The maximum atomic spin moment and formation energy in this table rest on calculations with PBE+U in VASP and cover 14 crystals that contain vanadium.

| crystal | structure | max. spin moment of an atom (μB) | formation energy (eV/atom) |
|---|---|---|---|
| BaVB2O6 | R-3 | 1.03 | −2.922 |
| VMn3Ga2O8 | C2/m | 4.58 | −2.182 |
| VCd3AgO6 | R-3c | 0.00 | −1.403 |
| VFe2Co3O8 | R-3m | 4.17 | −1.713 |
| V3CrTl2O8 | C2/m | 3.04 | −1.971 |
| Cs2V4CrO13 | Cm | 2.03 | −2.314 |
| V2NiO3F6 | Cc | 1.83 | −2.534 |
| Cs3VMn2O8 | P-3m1 | 2.09 | −1.826 |
| Sr2LaVO6 | I4/m | 0.00 | −3.093 |
| VZnInO4 | P222_1 | 1.89 | −2.116 |
| BaV2CuF11 | I4/m | 1.28 | −2.968 |
| MgVAg5O6 | P-31c | 0.00 | −1.262 |
| Sr3VO5 | I4/mcm | 0.95 | −2.945 |
| NaSrVO4 | Pnma | 0.00 | −2.750 |

A mean maximum atomic spin moment of 0.32 μB holds for the 3 crystals that contain strontium, against 1.99 μB for the rest. No clear pattern connects the maximum atomic spin moments in this table with the formation energies.